In the following table, 7 silver-doped crystals that contain molybdenum are compared by their change in volume per atom and distance to the site's neighbours, each value calculated with r2SCAN in VASP.

\begin{tabular}{lrrrr}
\hline
crystal & crystal structure & defect & change in volume (\%) & mean distance to neighbours (Å) \\
\hline
MgMoO4 & P2/c & Ag-doped, cell of 24 atoms & 3.419 & 2.2111 \\
ZnMoO4 & P2/c & Ag-doped, cell of 24 atoms & 3.544 & 2.2166 \\
Mg3MoN4 & Pmn2\_1 & Ag-doped, cell of 32 atoms & 1.329 & 2.2575 \\
MoN & P6\_3/mmc & Ag-doped, cell of 32 atoms & 1.556 & 2.3289 \\
Mo & bcc & Ag-doped, cell of 32 atoms & 0.284 & 2.7994 \\
Ta2W2Mo & R3m & Ag-doped, cell of 35 atoms & 0.407 & 2.8014 \\
OsMo3 & Pm-3n & Ag-doped, cell of 32 atoms & 0.448 & 2.8265 \\
\hline
\end{tabular}

At one end of the range lies Ag-doped ZnMoO4, with a change in volume per atom of 3.544 %. At the other lies Ag-doped Mo, with 0.284 %. Where the change in volume per atom is larger, the distance to the site's neighbours is mostly smaller. An exception to the tendency is found in Ag-doped OsMo3 and Ag-doped Mo, where the change in volume per atom is larger for Ag-doped OsMo3 (0.448 % versus 0.284 %) while the distance to the site's neighbours of Ag-doped OsMo3 is larger (2.8265 Å versus 2.7994 Å).